### The band gap and surface energy of films with (11-20) faces

For 8 films with (11-20) faces, we collect here the band gap and surface energy as calculated with PBE using GPAW.

```
crystal         crystal structure   film  band gap (eV)  surface energy (J/m²)
CsNaCl2(11-20)               R-3m  6.7 Å           3.97                    0.2
Cs2HF(11-20)                 R-3m  8.8 Å           2.32                    0.2
NaAuTe(11-20)            P6_3/mmc  9.4 Å           1.96                    0.1
GaAuTeS(11-20)                R3m  6.4 Å           0.47                    0.2
TiSiC2(11-20)                P3m1  4.8 Å           0.00                    2.1
ScTaC2(11-20)                R-3m  9.6 Å           0.00                    3.1
ScVC2(11-20)                 R-3m  6.1 Å           0.00                    2.3
TiNiSi4(11-20)               R-3m  3.7 Å           0.00                    1.4
```

Broadly, crystals with a larger band gap tend to have a lower surface energy. Still, there are departures from the trend, such as CsNaCl2(11-20) and NaAuTe(11-20). Here CsNaCl2(11-20) has the larger band gap, at 3.97 eV against 1.96 eV, while its surface energy is higher, at 0.2 J/m² against 0.1 J/m². The highest surface energy in the table belongs to ScTaC2(11-20) (3.1 J/m²), and the lowest to NaAuTe(11-20) (0.1 J/m²).